Calculated values of the minimum direct gaps are given below for 10 crystals of two elements. They were obtained with r2SCAN, using GPAW 26.7.0. All calculations were performed on structures that had been relaxed with LDA beforehand. The mean atomic mass is included for comparison. It is obtained from the formula rather than from the calculations.

\begin{tabular}{lrr}
\hline
crystal & minimum direct gap (eV) & mean atomic mass (u) \\
\hline
SiO2 (rutile) & 6.8 & 20.03 \\
GeO2 (P3\_221) & 4.3 & 34.88 \\
Ga2S3 (Cc) & 2.5 & 47.13 \\
GaP (wurtzite) & 1.9 & 50.35 \\
HfO2 (P2\_1/c) & 4.7 & 70.16 \\
Ga4Ge (R-3m) & 0.6 & 70.30 \\
InP (wurtzite) & 1.4 & 72.90 \\
MgTe (P6\_3/mmc) & 1.2 & 75.95 \\
RuGe (P2\_13) & 0.3 & 86.85 \\
CdSe (zinc blende) & 1.1 & 95.69 \\
\hline
\end{tabular}

A tendency is seen for the mean atomic mass to decrease as the minimum direct gap increases: crystals with a larger minimum direct gap mostly show a lower mean atomic mass. An exception is provided by HfO2 and Ga2S3. The minimum direct gap is larger for HfO2, at 4.7 eV compared with 2.5 eV, yet the mean atomic mass of HfO2 is higher, at 70.16 u compared with 47.13 u.